For 11 crystals that contain iridium, the densities of states near the Fermi level were computed at the PBEsol level with VASP 6.6.1. The values are given in the table. Unlike the other columns, the mean atomic mass was derived from the formula rather than calculated.

```
crystal,structure,DOS within 0.2 eV of the Fermi level (states/eV per atom),mean atomic mass (u)
NiPd2IrSi4,Pm,0.23,72.0
IrWO4,Cmmm,0.27,73.3
Al2Ir,I4/mmm,0.34,82.1
Co2Ir2Si3Ge,Pm,0.37,82.4
GdScIr4,F-43m,0.64,161.8
Ni2Ir3RuSi3,P3m1,0.68,97.7
CoCu4IrWMo,Amm2,0.96,98.1
NiCu2Ir2Ru3,C222,1.20,109.2
RhIr,P-3m1,1.42,147.6
Pt7Ir,Cmmm,1.66,194.7
CuPtIr,half-Heusler,1.83,150.3
```

The density of states near the Fermi level tended to rise with the mean atomic mass. The tendency did not hold for GdScIr4 compared with NiCu2Ir2Ru3: with a higher mean atomic mass (161.8 u against 109.2 u), GdScIr4 had a lower density of states near the Fermi level, 0.64 states/eV per atom against 1.20 states/eV per atom.